Here we look at 8 crystals of space group I2_12_12_1. Their lattice parameter a, lattice parameter b, density and band gap were calculated with LDA, using SIESTA, and are given in the table.

```
crystal   a (Å)   b (Å)  density (g/cm³)  band gap (eV)
ZnSiSbAs   5.77  5.8336             5.03           0.36
CdSiAsP    5.66  5.7397             4.71           1.18
In4As3P    6.01  6.0107             5.47           0.00
InAgPBr    5.94  6.2282             5.18           0.44
CdSiSbAs   5.99  6.1122             5.33           0.16
AlGaSbAs   5.88  5.8853             4.80           0.74
MgSiSbAs   6.05  6.2070             3.95           0.63
InCuPI     5.69  5.9695             5.41           0.17
```

Most of the time, the crystals whose lattice parameter b is larger are also the ones whose lattice parameter a is larger. One case that goes against this is InAgPBr compared with In4As3P. With a lattice parameter b of 6.2282 Å against 6.0107 Å, InAgPBr has the larger lattice parameter b, but its lattice parameter a of 5.94 Å is smaller than the 6.01 Å of In4As3P. MgSiSbAs comes out with the largest lattice parameter a in the table, 6.05 Å, while CdSiAsP has the smallest, 5.66 Å.